**A comparison of maximum atomic spin moment and formation energy across crystals of space group Cm**

For 9 crystals of space group Cm, we collect here the maximum atomic spin moment and formation energy as obtained from PBEsol calculations carried out in VASP 6.6.1. The column for mean atomic mass is derived from the chemical formula rather than from the calculations.

| crystal | max. spin moment of an atom (μB) | mean atomic mass (u) | formation energy (eV/atom) |
|---|---|---|---|
| Mg5CuO6 | 0.58 | 23.42 | -2.37 |
| VMn3In2B4 | 0.85 | 48.86 | -0.28 |
| Zr2TaCo3 | 1.04 | 90.03 | -0.16 |
| CoNi3Pt2 | 1.86 | 104.20 | -0.03 |
| HfCrCN | 2.02 | 64.13 | -0.86 |
| Fe3Ni3Se4 | 2.59 | 65.95 | -0.08 |
| Fe3CoPt3 | 2.77 | 115.96 | -0.10 |
| Cr2CuTe2S2 | 2.84 | 69.55 | -0.37 |
| Mn5SeS4 | 4.19 | 48.19 | -0.32 |

In terms of formation energy, the table spans from Mg5CuO6, at -2.37 eV/atom, up to CoNi3Pt2, at -0.03 eV/atom. Crystals with a higher mean atomic mass tend to have a higher formation energy as well. An example of an exception is provided by Zr2TaCo3 and Fe3Ni3Se4. The mean atomic mass is higher for Zr2TaCo3 (90.03 u) than for Fe3Ni3Se4 (65.95 u), but the formation energy is lower for Zr2TaCo3, at -0.16 eV/atom against -0.08 eV/atom. Likewise, HfCrCN has a higher mean atomic mass than Mn5SeS4 (64.13 u and 48.19 u, respectively), but the formation energy of HfCrCN is lower: -0.86 eV/atom, compared with -0.32 eV/atom for Mn5SeS4. These results do not establish that each crystal can actually be made. Some of the structures considered exist only on paper.